Data set: minimum direct gaps of crystals of space group P2_1/c

For 6 crystals of space group P2_1/c, we report the minimum direct gaps as obtained from calculations with HSEsol, run in the unnamed code. The calculations start from crystal structures that had previously been relaxed with PBEsol. The mean atomic mass listed here follows from the formula and is therefore independent of the calculations.

| crystal | mean atomic mass (u) | minimum direct gap (eV) |
|---|---|---|
| La2ScInO6 | 53.4 | 6.06 |
| HfTiO4 | 48.4 | 3.71 |
| BeAgN | 43.6 | 2.23 |
| BeCuN | 28.9 | 2.19 |
| TiO2 | 26.6 | 3.82 |
| LiBeN | 10.0 | 4.08 |

No clear trend connects the minimum direct gap with the mean atomic mass here. The minimum direct gap ranges from 2.19 eV for BeCuN up to 6.06 eV for La2ScInO6.